A comparison of mean nearest-neighbour distance, elastic constant C33, Debye temperature and longitudinal speed of sound for crystals that contain cadmium

Using PET-MAD-S 1.6 in UPET, the mean nearest-neighbour distance, elastic constant C33, Debye temperature and longitudinal speed of sound were calculated for 9 crystals that contain cadmium, and these values make up the table below.

```
crystal            mean nearest-neighbour distance (Å)  C33 (GPa)  elastic Debye temperature (K)  longitudinal speed of sound (km/s)
CdPbAs2 (P-4m2)                                 2.6623         65                          181.7                                 3.4
CdPbAs2 (I-42d)                                 2.6674         66                          186.0                                 3.4
BeCd4Te5 (R3m)                                  2.7154         77                          164.6                                 3.2
Cd4SeS3 (P3m1)                                  2.5582         88                          197.1                                 4.0
CdZnS2 (P-4m2)                                  2.3974         89                          267.6                                 4.6
ZnCdTeSe (P3m1)                                 2.5579         90                          197.1                                 3.6
LuCdGe (P6_3mc)                                 2.8077        107                          215.1                                 3.5
ZnCdSeS (P3m1)                                  2.4423        109                          237.5                                 4.2
MgZn2Cd3S6 (P3m1)                               2.4217        115                          261.0                                 4.7
```

Crystals with a higher elastic constant C33 tend to have a higher Debye temperature as well, although this is a general tendency and not a strict rule. Not all crystals fit this pattern, as the case of LuCdGe and CdZnS2 shows: the elastic constant C33 of LuCdGe is higher (107 GPa against 89 GPa), while its Debye temperature is lower (215.1 K against 267.6 K). With an elastic constant C33 of 88 GPa, Cd4SeS3 is very close to CdZnS2 at 89 GPa, yet the Debye temperature of Cd4SeS3 is 197.1 K compared with 267.6 K for CdZnS2. The 4 crystals that contain zinc have a mean elastic constant C33 of 101 GPa, compared with 81 GPa for the rest.